This table collects PET-MAD-S 1.6 results for the Poisson's ratio, maximum zone-centre phonon frequency without LO shift and bulk modulus of 13 crystals that contain gallium. I performed the calculations with UPET 0.3.1. The mean atomic mass is taken from the formula of each crystal and does not come from the computations.

```
crystal      structure  Poisson's ratio  max. phonon at Γ, no LO shift (cm⁻¹)  bulk modulus (GPa)  mean atomic mass (u)
YAl3Ga2N6           Cm            0.297                                 817.7                 179                 32.78
YAl2GaN4         P-42m            0.318                                 731.2                 172                 33.58
GaB6Sb2As5         R3m            0.192                                 683.9                 110                 53.77
AlGa3Sb2N2          Cm            0.301                                 648.0                  85                 63.46
GaAg2BS4           I-4            0.385                                 582.8                  73                 53.06
GaInAsN             Pm            0.305                                 580.2                  88                 68.37
GaIn4N5           R-3m            0.301                                 579.4                 196                 59.90
Al2Ga3InP6          Cm            0.258                                 444.7                  76                 46.98
Al3Ga4InSb8        R3m            0.271                                 318.8                  48                 90.55
Ga2GeTe          I-42d            0.271                                 294.9                  54                 84.92
Ta3V3GaGe           R3            0.317                                 293.4                 164                104.75
GaInSbAs          Pmm2            0.269                                 225.6                  51                 95.31
Ga3In2Sb5         Imm2            0.265                                 210.6                  45                104.76
```

As a rule, though not without exceptions, the crystals with a higher mean atomic mass are those whose maximum zone-centre phonon frequency without LO shift is lower. Compare AlGa3Sb2N2 and Al2Ga3InP6. The mean atomic mass of AlGa3Sb2N2 is higher (63.46 u against 46.98 u), but its maximum zone-centre phonon frequency without LO shift is higher (648.0 cm⁻¹ against 444.7 cm⁻¹), contrary to the tendency. YAl3Ga2N6 shows the highest maximum zone-centre phonon frequency without LO shift in the table, 817.7 cm⁻¹, while Ga3In2Sb5 shows the lowest, 210.6 cm⁻¹. The 5 crystals that contain nitrogen have a mean maximum zone-centre phonon frequency without LO shift of 671.3 cm⁻¹, against 381.8 cm⁻¹ for the rest.